For 8 crystals of space group P2_1/c that contain phosphorus, minimum direct gap and formation energy were computed with CP2K at the PBE level and are collected below.

| crystal | minimum direct gap (eV) | formation energy (eV/atom) |
|---|---|---|
| ZnP2 | 0.74 | -0.289 |
| SnPTe3 | 0.51 | -0.014 |
| SnPO3 | 3.87 | -1.669 |
| SnPSe3 | 1.41 | -0.241 |
| SnPS3 | 1.81 | -0.368 |
| IrP2 | 1.54 | -0.742 |
| RbPH2O4 | 5.17 | -1.808 |
| RuP4 | 0.84 | -0.460 |

Across the set, minimum direct gap spans 0.51 eV (SnPTe3) to 5.17 eV (RbPH2O4). The data show a tendency for formation energy to be lower where minimum direct gap is larger. For SnPSe3 and ZnP2, the trend is reversed: 1.41 eV against 0.74 eV in minimum direct gap, but -0.241 eV/atom against -0.289 eV/atom in formation energy, so the formation energy of SnPSe3 is higher.